We calculated the density, static permittivity and effective hole mass of 9 crystals that contain oxygen. The method was r2SCAN, and the program was the unnamed code. The results are in the table. The mean atomic mass came from the formula alone, not from the calculations.

| crystal | structure | density (g/cm³) | static relative permittivity | hole mass (mₑ) | mean atomic mass (u) |
|---|---|---|---|---|---|
| Ca2ZnO3 | P-3m1 | 4.37 | 22.2 | 0.93 | 32 |
| SrPtTeO6 | P312 | 6.56 | 8.7 | 3.19 | 56 |
| TiSi2GeO8 | C2 | 2.67 | 4.9 | 2.58 | 25 |
| BaSr2O3 | Cmcm | 5.51 | 16.7 | 0.88 | 60 |
| CaAlNO | Pmc2_1 | 3.03 | 9.0 | 1.22 | 24 |
| Lu2SO2 | Ima2 | 8.42 | 14.9 | 1.72 | 83 |
| Lu3YO6 | Cm | 9.14 | 19.8 | 0.96 | 71 |
| Na2WO4 | spinel | 5.20 | 5.6 | 5.05 | 42 |
| BaSrO2 | R-3m | 5.57 | 28.7 | 1.14 | 64 |

- We saw a tendency in the table. Where the effective hole mass was larger, the static permittivity was mostly lower.
- Compare BaSrO2 with BaSr2O3. The effective hole mass of BaSrO2 was 1.14 mₑ, that of BaSr2O3 was 0.88 mₑ. The static permittivity came to 28.7 and 16.7. So the static permittivity of BaSrO2 was higher, against the tendency.
- Of all the crystals, BaSrO2 reached the highest static permittivity: 28.7. TiSi2GeO8 had the lowest static permittivity: 4.9.